### Computed change in volume per atom, maximum gap near the Fermi level and distance to the site's neighbours of tin-doped crystals that contain arsenic

For 11 tin-doped crystals that contain arsenic I calculated the change in volume per atom, maximum gap near the Fermi level and distance to the site's neighbours with r2SCAN, running the calculations in the unnamed code. The results are in the table that follows.

```
crystal,crystal structure,defect,change in volume (%),max. gap near the Fermi level (eV),mean distance to neighbours (Å)
Rb3As5O9,P31m,"Sn-doped, cell of 34 atoms",4.328,3.2,2.08
GaAl3As4,Amm2,"Sn-doped, cell of 64 atoms",0.816,1.3,2.62
Al3Ga4As7,R3m,"Sn-doped, cell of 42 atoms",1.727,1.1,2.66
AlGaInAs3,Cm,"Sn-doped, cell of 36 atoms",1.919,0.8,2.65
AlGa4InAs6,Cm,"Sn-doped, cell of 36 atoms",1.515,0.6,2.61
Ga2In2As3P,R3m,"Sn-doped, cell of 32 atoms",1.027,0.4,2.60
Ga3InAs4,P-43m,"Sn-doped, cell of 32 atoms",2.517,0.3,2.66
AlGaIn2Sb3As,Cm,"Sn-doped, cell of 32 atoms",1.021,0.3,2.80
Al3In3Sb5As,Pmm2,"Sn-doped, cell of 24 atoms",1.012,0.2,2.80
In7As4P3,R3,"Sn-doped, cell of 28 atoms",1.643,0.2,2.75
In6SbAsP4,C222,"Sn-doped, cell of 24 atoms",1.184,0.2,2.68
```

The mean distance to the site's neighbours is 2.69 Å for the 8 crystals that contain indium and 2.45 Å for all other crystals here. Crystals with a larger distance to the site's neighbours mostly have a smaller maximum gap near the Fermi level. Sn-doped Al3Ga4As7 and Sn-doped Ga2In2As3P go against this: with 2.66 Å against 2.60 Å, Sn-doped Al3Ga4As7 has the larger distance to the site's neighbours, while its maximum gap near the Fermi level (1.1 eV) is larger than that of Sn-doped Ga2In2As3P (0.4 eV).